# A comparison of point defects in crystals that contain carbon by distance to the site's neighbours and density of states near the Fermi level

My calculations with PBE in VASP gave the distance to the site's neighbours and density of states near the Fermi level of the 14 point defects in crystals that contain carbon shown in the table.

```
crystal   crystal structure                                              defect  mean distance to neighbours (Å)  DOS within 0.4 eV of the Fermi level (states/eV per atom)
TaNbC                  P3m1                          Zr-doped, cell of 27 atoms                             2.27                                                        0.4
Zr3CN                   R3c                                               25% S                             2.48                                                        0.5
TaC               rock salt                           V-doped, cell of 32 atoms                             2.20                                                        0.3
TaSiC2               P6_3mc                          In-doped, cell of 32 atoms                             2.21                                                        0.3
Ta5NbC6                P2/m                          Hf-doped, cell of 24 atoms                             2.27                                                        0.3
HfNb2CN2              P-3m1                                              25% Zr                             2.32                                                        0.3
NbVCN                   R3m                                            14.3% Sb                             2.20                                                        0.5
Zr4C3N                 R-3m                                              25% Hf                             2.33                                                        0.2
Re2C               P6_3/mmc                                              25% Ag                             2.41                                                        0.5
Si3GeC2                Imm2                                               25% P                             2.29                                                        0.2
YCBr                      –                                        25% N, sheet                             1.35                                                        0.2
Zr2HfCN2               I4mm                           W-doped, cell of 30 atoms                             2.30                                                        0.3
Si7GeC6                Imm2                                            14.3% In                             2.24                                                        0.1
ZrHf2C2N               P3m1  5.56% Sn, +2.4% biaxial strain in the (0001) plane                             2.40                                                        0.2
```

At the top of the range for distance to the site's neighbours is Zr3CN with 25% S with 2.48 Å, and at the bottom is YCBr with 25% N with 1.35 Å. Comparing the density of states near the Fermi level with the distance to the site's neighbours, I did not see a consistent pattern in these crystals.